**A comparison of defect formation energy and maximum shift of a host atom in point defects in crystals that contain nitrogen**

This section looks at 12 point defects in crystals that contain nitrogen. For each of them, the defect formation energy and maximum shift of a host atom were calculated with PBEsol, using VASP.

| crystal | crystal structure | defect | defect formation energy (eV) | max. shift of a host atom (Å) |
|---|---|---|---|---|
| In4CN3 | Pm-3m | N interstitial, cell of 33 atoms | 0.3 | 0.559 |
| HfTi5N6 | P2/m | Ti vacancy (site 3 of 3), cell of 23 atoms | 3.6 | 0.104 |
| SiGe5N8 | Pm | Si-on-Ge antisite (site 4 of 5), cell of 28 atoms | -2.3 | 0.089 |
| Hf4CN3 | R-3m | Hf vacancy (next to 3 C and 3 N), cell of 31 atoms | 5.3 | 0.113 |
| HfTiRuN3 | P3m1 | Ru vacancy, cell of 23 atoms | -1.7 | 0.095 |
| Li3N | P6_3/mmc | Li-on-N antisite, cell of 24 atoms | 5.1 | 0.180 |
| GaAl3N4 | Pm-3m | Al-on-Ga antisite, cell of 32 atoms | -2.7 | 0.035 |
| HfTi3N4 | R-3m | N interstitial, cell of 33 atoms | 4.3 | 0.657 |
| Nb3CN2 | P-6m2 | N vacancy, cell of 23 atoms | 4.1 | 0.024 |
| Sc4InN5 | R-3m | N interstitial, cell of 31 atoms | 3.1 | 0.591 |
| Ta2Nb3N5 | P-6m2 | Ta vacancy, cell of 39 atoms | 3.9 | 0.153 |
| Ti4In2CN | P-3m1 | Ti vacancy (next to 3 C), cell of 31 atoms | 5.2 | 0.082 |

Looking at the maximum shift of a host atom, the two ends of the range are the N interstitial in HfTi3N4 with 0.657 Å and the N vacancy in Nb3CN2 with 0.024 Å. No clear tendency links the defect formation energy to the maximum shift of a host atom in these results. If the table is split, the 3 crystals that contain indium give a mean maximum shift of a host atom of 0.411 Å, and the remaining crystals give 0.161 Å.

The defect energies are for neutral defects, with atoms exchanged with the pure elements.